The values in this table were calculated, not taken from elsewhere: band gap and density for 14 crystals that contain oxygen, from r2SCAN runs in VASP 6.6.1.

| crystal | band gap (eV) | density (g/cm³) |
|---|---|---|
| HfSi2SnO8 (Cmmm) | 3.65 | 6.7 |
| AgNO3 (R3m) | 1.94 | 4.6 |
| NaLaZrHfO6 (Cm) | 4.44 | 6.6 |
| CuPdO2 (R-3m) | 0.00 | 7.6 |
| TiNi2O4 (spinel) | 1.95 | 5.3 |
| InPO4 (Pnma) | 3.74 | 4.7 |
| Hf3SiO8 (Cmmm) | 3.36 | 8.6 |
| Ba3Sr2CaO6 (P-62m) | 3.15 | 5.5 |
| K3NaCr2O8 (P-3m1) | 3.09 | 2.8 |
| Hf4ZnCdO10 (Amm2) | 4.14 | 7.9 |
| ScCuSeO (Pmm2) | 0.33 | 5.2 |
| MgCuO2 (P4/mmm) | 0.00 | 5.4 |
| TiWO5 (Pmm2) | 0.47 | 5.6 |
| CO2 (P4_12_12) | 7.36 | 3.2 |

The density did not follow the band gap in any clear way here.